**Computed minimum direct gaps, crystals that contain arsenic**

The table lists the minimum direct gaps of 17 crystals that contain arsenic, calculated with G0W0@PBE in VASP. All crystal structures had first been relaxed with r2SCAN. The formula alone fixes the mean atomic mass, so it is not a result of the calculations.

```
crystal           minimum direct gap (eV)  mean atomic mass (u)
Tl3AsSe3 (R3m)                        1.2                 132.1
Tl2SnAs2S6 (P-3)                      1.8                  79.1
Ga4InAs5 (I-4)                        1.0                  76.8
FeAs2 (Pnnm)                          0.7                  68.6
Ga4As3P (Amm2)                        1.5                  66.8
Al2SbAs (P3m1)                        1.3                  62.7
Al3InAs4 (P-43m)                      2.0                  61.9
Al3SbAs2 (P3m1)                       1.6                  58.8
CoAsS (Pca2_1)                        1.4                  55.3
B2SbAs (P-4m2)                        1.4                  54.6
Al4As3P (Amm2)                        2.0                  45.5
Ga3AsN4 (P3m1)                        0.9                  42.5
Al2AsP (P3m1)                         2.9                  40.0
Al2AsP (Pmn2_1)                       2.1                  40.0
AlB2As2P (P3m1)                       2.4                  38.2
Al4AsP3 (Amm2)                        2.2                  34.5
BAsO4 (I-4)                           8.2                  25.0
```

- The minimum direct gap ranges from 0.7 eV for FeAs2 to 8.2 eV for BAsO4.
- As a tendency, the minimum direct gap is smaller where the mean atomic mass is higher.
- Compare Tl2SnAs2S6 and Ga3AsN4: Tl2SnAs2S6 has the higher mean atomic mass (79.1 u, 42.5 u), but the larger minimum direct gap (1.8 eV, 0.9 eV).
- Those that contain boron, 3 in all, average 4.0 eV in minimum direct gap. The remaining crystals average 1.6 eV.